## Density and formation energy across crystals of three elements

Calculations with rev-vdW-DF2 in VASP supplied the density and formation energy for the 11 crystals of three elements listed here.

| crystal | structure | density (g/cm³) | formation energy (eV/atom) |
|---|---|---|---|
| ZrSO | P3m1 | 4.51 | -2.5359 |
| W3MoO8 | Imm2 | 9.27 | -2.0751 |
| Mg3ICl5 | P31m | 2.79 | -1.9321 |
| Ti2TeS3 | P3m1 | 4.22 | -1.1424 |
| Pb2Sb2O5 | P-3m1 | 8.18 | -1.0591 |
| CdCuO2 | P4/mmm | 7.38 | -0.8415 |
| BiTeCl | P6_3mc | 6.24 | -0.6521 |
| CoSBr | Pmmn | 4.86 | -0.6170 |
| Ga4Se3S | Cm | 4.72 | -0.6039 |
| GeSnSe2 | P2_1/c | 5.71 | -0.3590 |
| SiCN2 | Pmn2_1 | 3.14 | -0.1001 |

Within this set, formation energy and density vary without an evident link. The highest formation energy in the table belongs to SiCN2 (-0.1001 eV/atom), the lowest to ZrSO (-2.5359 eV/atom). Separating out the 4 crystals that contain oxygen gives an average formation energy of -1.6279 eV/atom for this group and -0.7724 eV/atom for all others.